## Crystals of space group P222_1, calculated volume per atom and density

I calculated the volume per atom and density for 8 crystals of space group P222_1 with MACE-MPA-0, using MACE, and list the results below.

| crystal | volume per atom (Å³) | density (g/cm³) |
|---|---|---|
| ZrHfSiO6 | 21.189 | 3.429 |
| GaInAsP | 25.135 | 4.797 |
| GaTlAsP | 25.652 | 6.150 |
| HfSiSnO6 | 20.247 | 3.839 |
| ScInAg2S4 | 25.042 | 4.176 |
| ScInCu2S4 | 21.675 | 3.975 |
| GaInSbP | 28.038 | 4.994 |
| ScInAu2S4 | 25.462 | 5.559 |

The volume per atom is largest for GaInSbP and smallest for HfSiSnO6. On the whole, the volume per atom rises with the density, though not for every pair. GaTlAsP goes against this. Its density is higher than that of GaInSbP (6.150 g/cm³ against 4.994 g/cm³), yet its volume per atom is smaller (25.652 Å³ against 28.038 Å³). The density follows from two numbers: the mean atomic mass and the volume per atom. Dividing the first (in u) by the second (in Å³) and multiplying by 1.6605 gives g/cm³. The 3 crystals that contain gallium have a mean volume per atom of 26.275 Å³, against 22.723 Å³ for the others. Replacing one element by the next in its group raises the volume per atom at every step (ScInCu2S4 21.675 Å³, ScInAg2S4 25.042 Å³, ScInAu2S4 25.462 Å³).